### Crystals of three elements and their bulk modulus and elastic constant C13

I calculated the bulk modulus and elastic constant C13 of 19 crystals of three elements with PET-OMAD-S, running UPET 0.3.1, and set out the values in the table below.

```
crystal   structure  bulk modulus (GPa)  C13 (GPa)
NbIr6Mo       P-6m2              339.61      199.0
AlMoN2         P3m1              234.48      142.6
NbAl2W5       P-4m2              228.76      124.3
Hf3TiB8      P6/mmm              228.70      124.8
YScN2          P3m1              139.05       92.4
ZrZnH6         R-3m               97.03       59.3
GaBAs2          R3m               87.76       46.0
CaCrO4     I4_1/amd               75.02       45.5
In2AuP3        P3m1               74.50       54.2
SrAl2Ag2     I4/mmm               60.41       54.0
CdSnP2          R3m               59.08       34.1
In6Sb5P       P-3m1               54.82       48.1
Cd6TeSe5         R3               48.44       35.1
TlCu2S2      I4/mmm               48.17       35.0
Ca2ZnP2      I4/mmm               42.48       11.0
LuYMg6       P4/mmm               40.86       39.1
Sn2SbBr       P-6m2               36.61       33.2
Na3SbS3         R3c               26.22       15.6
HfHg2Se4        I-4               23.67       18.5
```

- On the whole, crystals with a higher bulk modulus also have a higher elastic constant C13, although the rule is not without exceptions.
- I note an exception in CdSnP2 and LuYMg6. Although CdSnP2 has a higher bulk modulus (59.08 GPa) than LuYMg6 (40.86 GPa), its elastic constant C13 of 34.1 GPa is lower than the 39.1 GPa found for LuYMg6.
- The 3 crystals that contain aluminium have a mean bulk modulus of 174.55 GPa, the others one of 88.88 GPa.
- No crystal in the table exceeds NbIr6Mo in bulk modulus (339.61 GPa), and none falls below HfHg2Se4 (23.67 GPa).